This table gives the defect formation energy and density of states near the Fermi level of 8 silicon vacancies. The values come from r2SCAN calculations run in VASP.

| crystal | crystal structure | defect | defect formation energy (eV) | DOS within 0.4 eV of the Fermi level (states/eV per atom) |
|---|---|---|---|---|
| Pt8Si5Ge3 | Pm | Si vacancy (site 1 of 4), cell of 31 atoms | 0.927 | 0.23 |
| ZrTi3Si8 | Amm2 | Si vacancy (next to 2 Si, 4 Ti and 2 Zr), cell of 35 atoms | 0.895 | 0.28 |
| ZrSiO | P4/nmm | Si vacancy, cell of 23 atoms | 1.093 | 0.29 |
| WMoSi4 | Cmmm | Si vacancy (next to 2 Mo, 5 Si and 3 W), cell of 35 atoms | 2.878 | 0.32 |
| Mg2Pd3Si | R-3m | Si vacancy, cell of 23 atoms | 2.413 | 0.32 |
| Sc2AlSi2 | P4/mbm | Si vacancy, cell of 29 atoms | 1.981 | 0.42 |
| Zr2WSi2 | P4/mbm | Si vacancy, cell of 29 atoms | 3.598 | 0.42 |
| YRu2Si2 | I4/mmm | Si vacancy, cell of 24 atoms | 4.870 | 0.62 |

The Si vacancy in YRu2Si2 has the highest density of states near the Fermi level, with 0.62 states/eV per atom. The Si vacancy in Pt8Si5Ge3 has the lowest, with 0.23 states/eV per atom. As a rule, a higher defect formation energy comes with a higher density of states near the Fermi level. The trend is clear but not strict. The Si vacancy in WMoSi4 and the Si vacancy in Sc2AlSi2 form an exception. The defect formation energy of the Si vacancy in WMoSi4 is 2.878 eV, against 1.981 eV for the Si vacancy in Sc2AlSi2. The density of states near the Fermi level of the Si vacancy in WMoSi4 is 0.32 states/eV per atom, which is lower than the 0.42 states/eV per atom of the Si vacancy in Sc2AlSi2.

The pure elements serve as the source and sink of exchanged atoms. All defects are neutral.